This table contains calculated band gap and mean nearest-neighbour distance for 11 crystals that contain lead. Method: r2SCAN+rVV10. Code: VASP. The column of mean atomic mass is obtained directly from the composition.

<table>
<tr><th>crystal</th><th>band gap (eV)</th><th>mean atomic mass (u)</th><th>mean nearest-neighbour distance (Å)</th></tr>
<tr><td>RhPb (NiAs type)</td><td>0.0</td><td>155.1</td><td>2.7455</td></tr>
<tr><td>HfTiPb2O6 (P4/mmm)</td><td>2.0</td><td>73.7</td><td>2.1354</td></tr>
<tr><td>SrAl2PbO6 (P4/mmm)</td><td>0.0</td><td>44.5</td><td>2.0215</td></tr>
<tr><td>SnPb (P3m1)</td><td>0.0</td><td>163.0</td><td>3.0473</td></tr>
<tr><td>PbTe (zinc blende)</td><td>0.6</td><td>167.4</td><td>3.1350</td></tr>
<tr><td>Pb2TeS (P4/mmm)</td><td>0.2</td><td>143.5</td><td>3.1293</td></tr>
<tr><td>Pb3O4 (P2_1/c)</td><td>2.4</td><td>97.9</td><td>2.1840</td></tr>
<tr><td>Si4Ge4Pb3C3 (R3m)</td><td>0.0</td><td>75.7</td><td>2.2296</td></tr>
<tr><td>Ge3Sn2Pb4C3 (P3m1)</td><td>0.0</td><td>110.0</td><td>2.5001</td></tr>
<tr><td>AlPb3 (Cu3Au type)</td><td>0.0</td><td>162.1</td><td>3.4155</td></tr>
<tr><td>PbSe (P6_3mc)</td><td>0.2</td><td>143.1</td><td>2.8048</td></tr>
</table>

- The mean nearest-neighbour distance is largest for AlPb3 and smallest for SrAl2PbO6, at 3.4155 Å and 2.0215 Å respectively.
- The table shows a broad positive relation between mean atomic mass and mean nearest-neighbour distance: a higher mean atomic mass usually accompanies a larger mean nearest-neighbour distance.
- An exception is RhPb: its mean atomic mass is higher than that of Pb2TeS (155.1 u against 143.5 u), yet its mean nearest-neighbour distance is smaller (2.7455 Å against 3.1293 Å).